All 9 crystals of space group I-42m in the table were run with PBEsol in GPAW, and the columns give minimum optical phonon frequency and Debye temperature.

```
crystal     min. optical phonon at Γ (cm⁻¹)  elastic Debye temperature (K)
Cs2GaInSe4                               45                         158.94
GaInTl2Se4                               20                         162.20
Rb2GaInSe4                               60                         177.83
NaMg2AlSe4                               63                         209.87
LiMg2AlSe4                               72                         247.47
In4SbP3                                  54                         262.68
Mg2ScCuS4                                85                         291.93
Al4SbAs3                                 81                         349.38
Mg2AlCuS4                                87                         359.18
```

For GaInTl2Se4 the minimum optical phonon frequency is 20 cm⁻¹, the lowest in the set, whereas Mg2AlCuS4 reaches 87 cm⁻¹, the highest. Crystals with a higher Debye temperature mostly have a higher minimum optical phonon frequency as well, though not in every case. Against the tendency, In4SbP3 and NaMg2AlSe4 stand the other way round in minimum optical phonon frequency: In4SbP3 has the higher Debye temperature (262.68 K vs. 209.87 K), but a minimum optical phonon frequency of 54 cm⁻¹, which is lower than 63 cm⁻¹. For the 4 entries that contain indium, the mean minimum optical phonon frequency comes to 45 cm⁻¹. The remaining crystals average 78 cm⁻¹.